I computed the volume per atom and density of states near the Fermi level for 11 crystals of space group R-3m that contain nitrogen with r2SCAN, using the unnamed plane-wave code, and collect the results in the following table. The column of mean atomic mass needs no calculation, since the formula determines it.

| crystal | volume per atom (Å³) | DOS within 0.2 eV of the Fermi level (states/eV per atom) | mean atomic mass (u) |
|---|---|---|---|
| Sc2CN | 12.1 | 0.459 | 28.98 |
| V5CN4 | 8.7 | 0.725 | 32.27 |
| Sc3N2 | 14.3 | 0.570 | 32.58 |
| Ti3N2 | 11.1 | 0.408 | 34.32 |
| TiNbN2 | 10.1 | 0.406 | 42.20 |
| Y2CN | 15.6 | 0.652 | 50.96 |
| Zr5C2N3 | 12.5 | 0.239 | 52.22 |
| NbMoN2 | 10.4 | 0.661 | 54.22 |
| Y3N2 | 18.5 | 0.582 | 58.95 |
| Zr3Hf2N5 | 11.9 | 0.311 | 70.07 |
| Hf5C2N3 | 12.0 | 0.213 | 95.85 |

Sorting the crystals by mean atomic mass does not bring their volume per atom into any recognisable order.